Calculated band gaps (method PBE0@PBE, code GPAW 26.7.0) are tabulated for 7 crystals of space group I4_1/amd. All calculations start from structures previously relaxed with r2SCAN. Mean atomic masses are taken from the chemical formula, not calculated.

```
crystal,mean atomic mass (u),band gap (eV)
ZrSiO4,30.55,7.578
HfSiO4,45.10,8.193
HfSiSe4,87.08,2.287
HfSiS4,55.80,3.421
HfSnO4,60.20,4.930
ZrHfO4,55.62,6.202
ZrO2,41.07,6.614
```

Crystals with a higher mean atomic mass tend to have a smaller band gap. HfSiO4 has a higher mean atomic mass than ZrSiO4, 45.10 u against 30.55 u, but a larger band gap, 8.193 eV against 7.578 eV. This runs against the trend.